## Change in volume per atom, substitution energy and density of states near the Fermi level of point defects in crystals that contain gold

The table lists 9 point defects in crystals that contain gold with their change in volume per atom, substitution energy and density of states near the Fermi level. All values were calculated with r2SCAN in the unnamed plane-wave code.

| crystal | crystal structure | defect | change in volume (%) | substitution energy (eV) | DOS within 0.4 eV of the Fermi level (states/eV per atom) |
|---|---|---|---|---|---|
| AuPt | WC type | Li-doped, cell of 36 atoms | -0.86 | -1.87 | 0.50 |
| Cu5Au2Pd | P4/mmm | Mg-doped, cell of 32 atoms | -0.21 | -0.56 | 0.27 |
| TiAu2 | I4/mmm | Pd-doped, cell of 27 atoms | -0.68 | -0.47 | 0.52 |
| TiAu | P4/nmm | Pd-doped, cell of 32 atoms | -0.41 | -0.21 | 0.55 |
| In3Au2Sn | R3m | As-doped, cell of 24 atoms | -1.25 | 0.58 | 0.34 |
| In2AuSn2 | C222 | Ag-doped, cell of 30 atoms | 0.25 | 0.65 | 0.38 |
| Au2PdSn3 | R-3c | Ni-doped, cell of 24 atoms | -1.19 | 0.79 | 0.36 |
| ThAl2Au2 | P4/nmm | Cd-doped, cell of 30 atoms | 0.86 | 1.67 | 0.36 |
| V2AuPdS4 | P-3m1 | Mn-doped, cell of 32 atoms | -0.79 | 1.98 | 0.42 |

These crystals show no clear relation between substitution energy and density of states near the Fermi level.